This table holds 11 crystals that contain selenium. For each one it gives the formation energy, density and volume per atom, as calculated with LDA in SIESTA.

\begin{tabular}{lrrrr}
\hline
crystal & structure & formation energy (eV/atom) & density (g/cm³) & volume per atom (Å³) \\
\hline
ZrHfSe4 & C2/m & -1.394 & 6.9 & 23.6 \\
Ta2SeS3 & P3m1 & -1.233 & 8.1 & 18.3 \\
LiInSe2 & P-4m2 & -0.875 & 4.7 & 24.9 \\
Na2ZnSnSe3S & Cm & -0.744 & 4.3 & 24.1 \\
Pt2TeSe3 & P2/m & -0.298 & 9.9 & 21.1 \\
Sn2TeSe3 & P-3m1 & -0.294 & 6.3 & 26.3 \\
Cd3Te2Se & P3m1 & -0.285 & 6.1 & 30.6 \\
Ir3RuSe8 & R-3 & -0.268 & 10.1 & 17.9 \\
RuSe2 & CdI2 type & -0.173 & 7.7 & 18.7 \\
Ge2BiSb3Se8 & C222 & -0.163 & 6.2 & 25.8 \\
W2Te3Se & C2/m & -0.115 & 9.9 & 23.3 \\
\hline
\end{tabular}

In most cases, a crystal with a higher density has a smaller volume per atom. This is a tendency, not a law. Among the departures from this tendency is Sn2TeSe3. Its density of 6.3 g/cm³ exceeds the 4.3 g/cm³ of Na2ZnSnSe3S, whereas its volume per atom (26.3 Å³) is larger than the 24.1 Å³ found for Na2ZnSnSe3S. Compared with Na2ZnSnSe3S, the crystal Sn2TeSe3 gives each atom more room. It is still denser. The whole reason lies in the mean atomic mass, which is 100.32 u for Sn2TeSe3 and only 62.38 u for Na2ZnSnSe3S. Density is that mass divided by the volume per atom. Compare W2Te3Se with RuSe2 as well. Their densities are 9.9 g/cm³ and 7.7 g/cm³, so the density of W2Te3Se is higher. Their volumes per atom are 23.3 Å³ and 18.7 Å³. The volume per atom of W2Te3Se is thus larger, which again goes against the trend. Density equals mean atomic mass divided by volume per atom. For W2Te3Se the volume per atom is larger than for RuSe2. But the mean atomic mass is also larger, 138.24 u against 86.34 u. The mass wins, and W2Te3Se is denser. Split the table in two. The 4 crystals that contain tellurium have a mean volume per atom of 25.3 Å³. The remaining ones average 21.9 Å³. The volume per atom ranges from 17.9 Å³ for Ir3RuSe8 to 30.6 Å³ for Cd3Te2Se.